# The formation energies of crystals of three elements

The table below lists the formation energies of 15 crystals of three elements, calculated with PBE in GPAW. The column for the mean atomic mass requires no calculation, as it is given by the formula of each crystal.

| crystal | structure | mean atomic mass (u) | formation energy (eV/atom) |
|---|---|---|---|
| Cd2TeSe | C2/m | 107.8 | -0.373 |
| Bi4P3Cl3 | Cm | 103.5 | -0.248 |
| Zr2GeSn | P3m1 | 93.4 | -0.027 |
| SrCu2Sb2 | P-4m2 | 91.6 | -0.086 |
| LiGaTe2 | R3m | 83.0 | -0.547 |
| Co6AgIr | P-6m2 | 81.7 | 0.152 |
| WMoC2 | Imm2 | 76.0 | -0.207 |
| TaMoC2 | P4/mmm | 75.2 | -0.274 |
| Si2GeSn | R3m | 61.9 | 0.125 |
| TaNbO4 | P-42_1m | 56.3 | -2.558 |
| Al3NiRu | I4mm | 48.1 | -0.597 |
| TiAlCu | P3m1 | 46.1 | -0.075 |
| NiRuSi4 | P4/mmm | 45.4 | -0.337 |
| ZnCdH4 | Cmmm | 30.3 | 0.269 |
| Si3GeC2 | Cmc2_1 | 30.2 | 0.174 |

The formation energy is highest for ZnCdH4, where it reaches 0.269 eV/atom, and lowest for TaNbO4, where it comes to -2.558 eV/atom. Setting the formation energy beside the mean atomic mass, we see no recognizable trend in the values of this table.